Calculations with PBEsol in the unnamed code give the elastic constant C12, c-axis Drude plasma energy and basal-plane product of resistivity and mean free path of the 8 crystals that contain nitrogen listed below.

```
crystal	C12 (GPa)	c-axis Drude plasma energy (eV)	basal-plane product of resistivity and mean free path (×10⁻¹⁶ Ω m²)
NbMoN (P3m1)	117.6	7.0	7.5
ZrNb2CN2 (P3m1)	167.9	7.2	6.9
WMoN2 (P3m1)	207.5	6.3	10.8
NbVN2 (P3m1)	207.5	3.2	14.6
VWCN (P3m1)	219.7	2.0	30.8
TaNbVN3 (P-6)	222.5	2.7	25.1
VWN (P4/nmm)	290.0	2.5	5.8
Ti2MoCN2 (I4mm)	302.7	2.8	5.6
```

The elastic constant C12 and the c-axis Drude plasma energy tend to move in opposite directions: a higher elastic constant C12 usually comes with a lower c-axis Drude plasma energy. Compare Ti2MoCN2 with VWCN: a higher elastic constant C12 for Ti2MoCN2 (302.7 GPa against 219.7 GPa) comes with a higher c-axis Drude plasma energy (2.8 eV against 2.0 eV).